## Crystals with the spinel structure and their minimum direct gaps

This table covers 9 crystals with the spinel structure. It gives their minimum direct gaps, calculated with HSE06@PBE. The program was GPAW. The atomic positions and cells were relaxed with r2SCAN before this step. The mass column needs no calculation. The formula fixes it.

| crystal | minimum direct gap (eV) | mean atomic mass (u) |
|---|---|---|
| Y2CdSe4 | 1.5 | 87 |
| Mg2SiO4 | 7.1 | 20 |
| CdAl2O4 | 4.4 | 33 |
| Na2MoO4 | 6.4 | 29 |
| MgRh2O4 | 2.9 | 42 |
| Y2CdS4 | 2.1 | 60 |
| In2CdO4 | 2.5 | 58 |
| ZnAl2O4 | 6.0 | 26 |
| Ga2CdO4 | 3.3 | 45 |

In most cases a larger minimum direct gap goes with a lower mean atomic mass. This is a tendency, not a law. An exception: Na2MoO4 has a larger minimum direct gap than ZnAl2O4 (6.4 eV against 6.0 eV). Its mean atomic mass is higher all the same (29 u against 26 u).

Crystals that contain cadmium: 5 entries, mean minimum direct gap 2.8 eV. All others: mean minimum direct gap 5.6 eV. The largest minimum direct gap belongs to Mg2SiO4, at 7.1 eV. The smallest minimum direct gap belongs to Y2CdSe4, at 1.5 eV.